# Point defects in crystals that contain germanium and their calculated maximum gap near the Fermi level and maximum atomic spin moment

Each of the 8 point defects in crystals that contain germanium in the table was calculated with HSE06 using the unnamed plane-wave code, and the columns give their maximum gap near the Fermi level and maximum atomic spin moment. The geometries entering these calculations come from an earlier relaxation with r2SCAN.

| crystal | crystal structure | defect | max. gap near the Fermi level (eV) | max. spin moment of an atom (μB) |
|---|---|---|---|---|
| GeSnO4 | P2/c | N-doped, cell of 24 atoms | 3.3 | 0.666 |
| Si3GeO8 | C2 | Sb-doped, cell of 48 atoms | 2.3 | 0.203 |
| Ge2SnN4 | P2_1/m | Ge vacancy (site 1 of 2), cell of 27 atoms | 1.4 | 0.681 |
| Hf3Ge3N8 | Imm2 | C-doped, cell of 28 atoms | 1.2 | 0.400 |
| GeTe | R3m | V-doped, cell of 32 atoms | 0.9 | 2.789 |
| Mg2HfGeO6 | R3 | Ga-doped, cell of 40 atoms | 5.3 | 0.141 |
| BaGeB2O6 | R-3 | Ga-doped, cell of 70 atoms | 5.6 | 0.084 |
| GeBi2O5 | Cmc2_1 | Bi vacancy, cell of 31 atoms | 2.4 | 0.133 |

The largest maximum gap near the Fermi level in the table belongs to Ga-doped BaGeB2O6 (5.6 eV), the smallest to V-doped GeTe (0.9 eV). If the crystals are compared in pairs, the one with the larger maximum gap near the Fermi level mostly has the smaller maximum atomic spin moment.

N-doped GeSnO4 and Sb-doped Si3GeO8 show that the rule can fail. The maximum gap near the Fermi level is larger for N-doped GeSnO4 (3.3 eV) than for Sb-doped Si3GeO8 (2.3 eV), whereas the maximum atomic spin moment is larger for N-doped GeSnO4 (0.666 μB) than for Sb-doped Si3GeO8 (0.203 μB). The mean maximum gap near the Fermi level is 3.8 eV for the 5 crystals that contain oxygen and 1.2 eV for all other crystals in the table.